# Comparing films that contain oxygen by work function, mean nearest-neighbour distance and band gap

Here we look at 8 films that contain oxygen. For each one, the table gives the work function, mean nearest-neighbour distance and band gap as calculated with PW91 using SIESTA.

| crystal | crystal structure | film | work function (eV) | mean nearest-neighbour distance (Å) | band gap (eV) |
|---|---|---|---|---|---|
| OsO2(001) | rutile | 6.4 Å | 3.950 | 1.8943 | 0.000 |
| LaCuSbO(100) | P4/nmm | 4.1 Å | 4.220 | 2.4162 | 0.000 |
| ZnCdO2(110) | P4/mmm | 6.8 Å | 4.553 | 2.1910 | 0.000 |
| Li2NiAuO4(100) | I-4m2 | 6.5 Å | 4.809 | 1.9956 | 0.000 |
| CuRhO2(10-10) | R-3m | 5.4 Å | 4.989 | 1.8720 | 0.000 |
| RuWO4(010) | Cmmm | 6.8 Å | 5.342 | 1.9593 | 0.000 |
| CuO(101) | P4_2/mmc | 7.7 Å | 5.512 | 1.8869 | 0.000 |
| MnO2(100) | rutile | 11.1 Å | 6.787 | 1.8673 | 0.000 |

Among these crystals, LaCuSbO(100) has the largest mean nearest-neighbour distance (2.4162 Å). The smallest value, 1.8673 Å, is found for MnO2(100). One trend stands out: when the work function is larger, the mean nearest-neighbour distance is in most cases smaller. Looking closely, ZnCdO2(110) and OsO2(001) do not fit the pattern. The work function is 4.553 eV for ZnCdO2(110) and 3.950 eV for OsO2(001), while the mean nearest-neighbour distance is 2.1910 Å for ZnCdO2(110) and 1.8943 Å for OsO2(001), so the mean nearest-neighbour distance of ZnCdO2(110) is larger.